### Density, mean nearest-neighbour distance, formation energy and density of states near the Fermi level of crystals of space group Pmmm

For 15 crystals of space group Pmmm, the density, mean nearest-neighbour distance, formation energy and density of states near the Fermi level were calculated with PBEsol using VASP, and the results are collected in the table below.

| crystal | density (g/cm³) | mean nearest-neighbour distance (Å) | formation energy (eV/atom) | DOS within 0.2 eV of the Fermi level (states/eV per atom) |
|---|---|---|---|---|
| CoPdPtW | 16.5 | 2.655 | 0.02 | 1.413 |
| Mn2Ni5Pd | 9.3 | 2.488 | −0.08 | 1.087 |
| Ti2TaCoSi4 | 6.8 | 2.488 | −0.44 | 0.819 |
| CoNi2Pt | 13.2 | 2.460 | −0.03 | 1.234 |
| HfTiSi2 | 7.6 | 2.687 | −0.56 | 0.491 |
| LiYAgP2 | 5.3 | 2.496 | −0.75 | 0.370 |
| V2GeSn | 7.8 | 2.629 | 0.07 | 0.830 |
| KLaSi4 | 3.3 | 2.660 | −0.24 | 0.328 |
| FeCoAuPd | 12.9 | 2.662 | 0.07 | 0.864 |
| Co2CuPt | 13.1 | 2.449 | 0.04 | 1.092 |
| CoIrRuW | 16.8 | 2.633 | −0.16 | 0.527 |
| NbCoRuMo | 10.4 | 2.667 | −0.03 | 1.068 |
| ZrTaV2Si4 | 6.9 | 2.537 | −0.36 | 0.618 |
| ZnAl6Pd | 4.5 | 2.713 | −0.21 | 0.345 |
| CsLaSi4 | 3.9 | 2.703 | −0.26 | 0.314 |

At 1.413 states/eV per atom, the density of states near the Fermi level of CoPdPtW exceeds that of every other entry, and at 0.314 states/eV per atom, the density of states near the Fermi level of CsLaSi4 is below all the rest. The density and the density of states near the Fermi level broadly rise together: entries whose density is higher mostly have a density of states near the Fermi level that is higher too.

One departure from the trend involves CoIrRuW and Mn2Ni5Pd. The density is 16.8 g/cm³ for CoIrRuW and 9.3 g/cm³ for Mn2Ni5Pd, whereas the density of states near the Fermi level is 0.527 states/eV per atom and 1.087 states/eV per atom respectively, so the density of states near the Fermi level of CoIrRuW is lower despite its higher density. A near match in density, 16.5 g/cm³ for CoPdPtW and 16.8 g/cm³ for CoIrRuW, does not carry over to the density of states near the Fermi level, which is 1.413 states/eV per atom and 0.527 states/eV per atom respectively. Among the crystals that contain platinum, 3 in all, the mean density of states near the Fermi level comes to 1.246 states/eV per atom, whereas the other entries give a mean of 0.638 states/eV per atom.